The calculated defect formation energy and gap between filled and empty levels of a set of point defects in crystals that contain oxygen

What follows is a set of 10 point defects in crystals that contain oxygen, with the defect formation energy and gap between filled and empty levels of each worked out by calculation with PBEsol in ABINIT 10.8.3.

```
crystal,crystal structure,defect,defect formation energy (eV),gap between filled and empty levels (eV)
ZrHf3O8,I-42m,"Hf vacancy (site 1 of 2), cell of 23 atoms",17.01,0.00
ScGa2InO6,R3,"Sc vacancy, cell of 39 atoms",13.18,0.00
Al2GaInO6,Cm,"Al vacancy (6-fold site), cell of 29 atoms",12.39,0.00
BaZr2PbO6,Pmm2,"O vacancy (6-fold site), cell of 29 atoms",6.33,0.17
Cd2MoSiO7,Cm,"O vacancy (site 4 of 5), cell of 32 atoms",5.41,0.75
Al2O3,C2/m,"Al vacancy (6-fold site), cell of 29 atoms",5.09,0.00
GaIn3Cd2O8,R-3m,"In interstitial, cell of 29 atoms",2.90,0.00
AlBiO3,R3c,"Al-on-Bi antisite, cell of 40 atoms",-2.13,2.98
Na2AlGaO4,Pc,"Al-on-Ga antisite, cell of 32 atoms",-2.81,3.39
SnSiO4,C222_1,"Si-on-Sn antisite, cell of 24 atoms",-4.58,3.28
```

Averaged over the 3 crystals that contain indium, the gap between filled and empty levels is 0.00 eV. For the others, it is 1.51 eV. Where the gap between filled and empty levels is larger, the defect formation energy is usually lower. One pair that breaks the pattern is the O vacancy in BaZr2PbO6 and the In interstitial in GaIn3Cd2O8. Although the O vacancy in BaZr2PbO6 has a larger gap between filled and empty levels (0.17 eV, compared with 0.00 eV for the In interstitial in GaIn3Cd2O8), its defect formation energy is higher (6.33 eV, compared with 2.90 eV).

These energies are for neutral defects, with atoms exchanged against the pure elements.